## Calculated gap between filled and empty levels and maximum atomic spin moment of point defects in crystals that contain silicon

The table below lists the gap between filled and empty levels and maximum atomic spin moment of 7 point defects in crystals that contain silicon, calculated with PBE+D3(BJ) in Quantum ESPRESSO 7.5. Geometries come from an earlier relaxation with PBE.

| crystal | crystal structure | defect | gap between filled and empty levels (eV) | max. spin moment of an atom (μB) |
|---|---|---|---|---|
| SiC | P6_3mc | 16.7% Sb | 0.4 | 0.40 |
| Si3Ge3N8 | R3 | C-doped, cell of 28 atoms | 1.1 | 0.42 |
| Si5GeN8 | Pm | 12.5% O | 0.3 | 0.19 |
| SiGeO4 | I-4 | Sb-doped, cell of 30 atoms | 0.2 | 0.12 |
| Si3N4 | P6_3/m | C-doped, cell of 42 atoms | 1.0 | 0.38 |
| Si2GeN4 | I-42d | N interstitial, cell of 29 atoms | 0.3 | 0.22 |
| SiO2 | C2 | N-doped, cell of 24 atoms | 0.6 | 0.51 |

At 1.1 eV, the gap between filled and empty levels of C-doped Si3Ge3N8 is the largest in the table, while Sb-doped SiGeO4 has the smallest, 0.2 eV. Where the gap between filled and empty levels is larger, the maximum atomic spin moment is in most cases larger too. For C-doped Si3Ge3N8 and N-doped SiO2, the tendency is reversed. Although C-doped Si3Ge3N8 has the larger gap between filled and empty levels (1.1 eV against 0.6 eV), its maximum atomic spin moment of 0.42 μB is smaller than that of N-doped SiO2, 0.51 μB.